Values of mean nearest-neighbour distance, band gap and density for crystals that contain calcium

Here 7 crystals that contain calcium are listed with mean nearest-neighbour distance, band gap and density. These values were calculated in SIESTA with vdW-DF2.

```
crystal        structure  mean nearest-neighbour distance (Å)  band gap (eV)  density (g/cm³)
Ca6P3Br2Cl          P31m                               2.8705           2.13              2.3
Ca6As3Br2Cl         P31m                               2.9187           1.75              2.8
CaClF             P4/nmm                               2.6142           5.74              2.8
Ca6Sb3Br2Cl         P31m                               3.0044           1.41              3.0
CaTe         zinc blende                               3.0818           2.90              3.1
CaLiY6             P-6m2                               3.5647           0.00              3.7
CaZrO3                Cm                               2.1356           2.98              4.2
```

A larger mean nearest-neighbour distance mostly goes with a smaller band gap. This is a tendency, not a strict rule. One exception is CaTe. Its mean nearest-neighbour distance of 3.0818 Å exceeds the 2.9187 Å of Ca6As3Br2Cl. Its band gap, 2.90 eV, is nevertheless larger than the 1.75 eV of Ca6As3Br2Cl. The series Ca6P3Br2Cl 2.13 eV, Ca6As3Br2Cl 1.75 eV, Ca6Sb3Br2Cl 1.41 eV differs in one element only, taken from one group. Each step down lowers the band gap. Not every crystal listed here is known to be makeable. Some exist only as calculated structures.